### Linear thermal expansion coefficient at 300 K, Grüneisen parameter and band gap for crystals of space group Pn-3m

This table holds linear thermal expansion coefficient at 300 K, Grüneisen parameter and band gap of 6 crystals of space group Pn-3m, all worked out by calculation in VASP 6.6.1 with PBEsol.

```json
[
  {"crystal": "Ca3MgGe2", "linear thermal expansion at 300 K (×10⁻⁶/K)": 16.43, "Grüneisen parameter at 300 K": 1.4, "band gap (eV)": 0.00},
  {"crystal": "Ni2SiGe3", "linear thermal expansion at 300 K (×10⁻⁶/K)": 12.30, "Grüneisen parameter at 300 K": 1.9, "band gap (eV)": 0.00},
  {"crystal": "Na3LiTe2", "linear thermal expansion at 300 K (×10⁻⁶/K)": 30.52, "Grüneisen parameter at 300 K": 1.5, "band gap (eV)": 2.18},
  {"crystal": "KNa3O2", "linear thermal expansion at 300 K (×10⁻⁶/K)": 33.05, "Grüneisen parameter at 300 K": 1.8, "band gap (eV)": 1.51},
  {"crystal": "NaLi3Te2", "linear thermal expansion at 300 K (×10⁻⁶/K)": 26.08, "Grüneisen parameter at 300 K": 1.3, "band gap (eV)": 2.52},
  {"crystal": "Al3GaAu2", "linear thermal expansion at 300 K (×10⁻⁶/K)": 11.29, "Grüneisen parameter at 300 K": 1.8, "band gap (eV)": 0.00}
]
```

As a rule, though with exceptions, a crystal with a larger linear thermal expansion coefficient at 300 K here also has a larger band gap. KNa3O2 and NaLi3Te2 are an exception. The linear thermal expansion coefficient at 300 K of KNa3O2, 33.05 ×10⁻⁶/K, exceeds that of NaLi3Te2, 26.08 ×10⁻⁶/K, yet the band gap of KNa3O2 is smaller: 1.51 eV against 2.52 eV. The 3 crystals that contain sodium have a mean band gap of 2.07 eV. The others average 0.00 eV.